This table covers 11 cadmium-doped crystals. Its columns hold the substitution energy, distance to the site's neighbours and change in volume per atom, which we obtain from MACE-MPA-0 calculations in MACE.

```
crystal    crystal structure                                                               defect  substitution energy (eV)  mean distance to neighbours (Å)  change in volume (%)
AlAgO2              P6_3/mmc                                           Cd-doped, cell of 32 atoms                      6.90                            2.176                  4.21
Sc2GaN3                P-3m1                                           Cd-doped, cell of 24 atoms                      2.32                            2.316                  3.53
AlGaIn2O6              P-6m2                                           Cd-doped, cell of 40 atoms                      5.58                            2.184                  3.34
GaInO3                   R-3                                           Cd-doped, cell of 40 atoms                      3.02                            2.274                  2.32
AlGaO3                   R3c                                           Cd-doped, cell of 40 atoms                      3.54                            2.244                  2.29
MgB2                  P6/mmm                                           Cd-doped, cell of 24 atoms                      2.12                            2.545                  1.74
Al2CuIr                 Cmme  Cd-doped, +1.2% biaxial strain in the (010) plane, cell of 32 atoms                      2.15                            2.773                  1.31
AlAs             zinc blende                                           Cd-doped, cell of 54 atoms                      1.21                            2.637                  1.28
GaInP2                 P-4m2                                           Cd-doped, cell of 32 atoms                      0.51                            2.585                  1.21
LaIrGe                I4_1md                                           Cd-doped, cell of 30 atoms                      0.92                            2.648                  1.13
ScGa2InO6                 R3                                           Cd-doped, cell of 40 atoms                      2.05                            2.315                  0.47
```

The change in volume per atom and the substitution energy mostly go up together in this table. Compare Cd-doped Sc2GaN3 and Cd-doped AlGaO3. The change in volume per atom of Cd-doped Sc2GaN3 is larger, 3.53 % against 2.29 %, but its substitution energy is lower: 2.32 eV against 3.54 eV. Another exception appears when we compare Cd-doped GaInP2 with Cd-doped ScGa2InO6. Although Cd-doped GaInP2 shows the larger change in volume per atom (1.21 % against 0.47 % for Cd-doped ScGa2InO6), its substitution energy is lower, with 0.51 eV against 2.05 eV. The substitution energy is highest for Cd-doped AlAgO2 and lowest for Cd-doped GaInP2: 6.90 eV against 0.51 eV. The 5 crystals that contain oxygen have a mean substitution energy of 4.22 eV, while the others average 1.54 eV. The defects are neutral, and their energies refer to atoms exchanged with the pure elements.